# Table of effective hole mass and band gap for crystals that contain oxygen

Here we look at 8 crystals that contain oxygen. The table shows their effective hole mass and band gap. We calculated these values with MS2, using VASP. All structures had been relaxed in advance. That relaxation used PBEsol, a different method. The mean atomic mass is not a calculated result. It follows directly from the chemical formula.

```
crystal    structure  hole mass (mₑ)  mean atomic mass (u)  band gap (eV)
NiO             R-3m           0.846                 37.35           2.26
Lu2Ti2O7       Fd-3m           1.182                 50.70           2.97
ScTaO4         P-4m2           1.221                 48.32           2.71
Sr2ZrO4       I4/mmm           1.481                 47.21           3.50
VAlO4         I4_1/a           1.520                 23.65           2.10
La2ScAlO6         Cm           2.454                 44.58           3.35
Sc2O3           C2/m           2.505                 27.58           4.23
BaCaCu4O4      I-4m2           2.671                 49.56           1.52
```

Let us start with the effective hole mass. BaCaCu4O4 has the largest effective hole mass in the table, at 2.671 mₑ. NiO has the smallest, at 0.846 mₑ. The mean atomic mass and the effective hole mass do not follow each other in any clear way. Knowing one does not tell you the other in this table.